This page collects calculated gap between filled and empty levels and change in volume per atom for 8 aluminium-doped crystals. The calculations were carried out in the unnamed code at the PBE+D3(BJ) level.

| crystal | crystal structure | defect | gap between filled and empty levels (eV) | change in volume (%) |
|---|---|---|---|---|
| Sb2TeSeS | P2/m | Al-doped, cell of 40 atoms | 0.62 | −0.735 |
| ZnSn3O4 | I4mm | Al-doped, cell of 32 atoms | 0.00 | −1.858 |
| GeSnSe2S2 | Pm | Al-doped, cell of 24 atoms | 0.00 | −0.305 |
| SnS2 | CdI2 type | Al-doped, cell of 27 atoms | 0.00 | −4.144 |
| SiS2 | Ibam | Al-doped, cell of 48 atoms | 0.00 | −0.135 |
| Ga3InTeSe3 | P3m1 | Al-doped, cell of 32 atoms | 0.28 | −0.030 |
| Ga3InSe2S2 | P3m1 | Al-doped, cell of 32 atoms | 1.07 | −1.238 |
| Ga3InTe2Se2 | P3m1 | Al-doped, cell of 32 atoms | 0.38 | −0.971 |

Between gap between filled and empty levels and change in volume per atom, no clear connection can be made out for these crystals. Among the listed crystals, 5 contain selenium. Their mean gap between filled and empty levels is 0.47 eV, against 0.00 eV for the others.